Table of formation energy and density for crystals of space group P-4m2

The table below lists the formation energy and density of 7 crystals of space group P-4m2. All values were calculated with PBE in Quantum ESPRESSO.

| crystal | formation energy (eV/atom) | density (g/cm³) |
|---|---|---|
| LiTlSnSb2 | -0.084 | 5.35 |
| LiTlSnP2 | -0.112 | 4.74 |
| NiPd2MoGe2 | -0.146 | 9.37 |
| LiTlSnAs2 | -0.161 | 5.32 |
| Zr2Al3Ga3 | -0.451 | 5.65 |
| ZrTiSe4 | -0.907 | 5.49 |
| ZrSiO4 | -2.518 | 4.82 |

In these data the density does not follow the formation energy in any evident way.